The minimum direct gaps shown below were computed for 11 crystals that contain phosphorus using G0W0@LDA in ABINIT 10.8.3. The geometries were taken from an earlier relaxation with PBEsol. The column for mean atomic mass is derived from the chemical formula rather than from the calculations.

| crystal | structure | mean atomic mass (u) | minimum direct gap (eV) |
|---|---|---|---|
| BP | wurtzite | 21 | 3.625 |
| Al3As2P | P3m1 | 44 | 2.591 |
| Al2InAsP2 | Cm | 51 | 2.301 |
| KZrPBr2 | P-6m2 | 64 | 1.946 |
| CaZn2P2 | P-3m1 | 47 | 1.841 |
| AlGa2AsP2 | P3m1 | 51 | 2.096 |
| BP | zinc blende | 21 | 4.313 |
| Mg3P2 | P-3m1 | 27 | 2.494 |
| Al3InP4 | Amm2 | 40 | 2.197 |
| KHfPBr2 | P-6m2 | 82 | 2.277 |
| AlInAsP | Pmm2 | 62 | 1.518 |

Crystals with a larger minimum direct gap tend to have a lower mean atomic mass. Not every pair follows this pattern. Although KHfPBr2 has a larger minimum direct gap than CaZn2P2, 2.277 eV versus 1.841 eV, its mean atomic mass of 82 u is higher than that of CaZn2P2, which is 47 u. The largest minimum direct gap in the table belongs to BP (zinc blende) (4.313 eV), and the smallest to AlInAsP (1.518 eV). With minimum direct gaps of 2.301 eV and 2.277 eV, Al2InAsP2 and KHfPBr2 are almost alike in this respect, but their mean atomic masses, 51 u and 82 u, are clearly apart.

It should be kept in mind that such calculations say nothing about whether every one of these crystals can be synthesised. Some are known only on paper.